Here we turn to 9 crystals of two elements. Their bulk modulus, shear modulus and density, as listed in the table, come from calculations with MEAM performed in LAMMPS. As for the mean atomic mass, it follows from the formula alone and is not a product of the calculations.

```
crystal             mean atomic mass (u)  bulk modulus (GPa)  shear modulus (GPa)  density (g/cm³)
Al6Co (C2/m)                        31.5                 101                38.46             3.49
Co2Ni (CdI2 type)                   58.9                 207                88.52             8.88
MnNi3 (Cu3Au type)                  57.8                 175                71.22             8.50
Fe7Co (P2/m)                        56.2                 183                81.82             8.01
CrNi3 (P-6m2)                       57.0                 182                73.18             8.45
CoCu (P4/nmm)                       61.2                 152                60.21             8.78
CoCu (Imma)                         61.2                 180                70.78             8.74
Co5Pd (P4/mmm)                      66.8                 216               101.53             9.47
Fe7Co (Cmmm)                        56.2                 181                80.82             8.01
```

A higher bulk modulus generally goes along with a higher shear modulus in this table. The tendency is not without exceptions. Thus CrNi3 has a higher bulk modulus than Fe7Co (Cmmm) (182 GPa against 181 GPa), yet its shear modulus is lower: 73.18 GPa compared with 80.82 GPa. Within this set, Co5Pd shows the highest shear modulus and Al6Co the lowest.